### Volumes per atom in crystals of space group P4/mmm

The table holds calculated volumes per atom. It covers 9 crystals of space group P4/mmm. The calculations used PBE in VASP 6.6.1. Mean atomic mass comes from the chemical formula alone, not from the calculations.

```
crystal     volume per atom (Å³)  mean atomic mass (u)
DyBe2F2                     13.1                  43.7
RbAl2                       43.7                  46.5
Sc3Ga2As                    19.2                  58.2
TiPd                        15.6                  77.1
Na2Ta2AlSi                  23.9                  77.2
SrAuN2                      14.4                  78.2
NaLuSbH                     24.6                  80.2
Nb2Te                       21.7                 104.5
W3C2                        15.7                 115.1
```

The mean atomic mass does not predict the volume per atom here. No clear tendency is visible.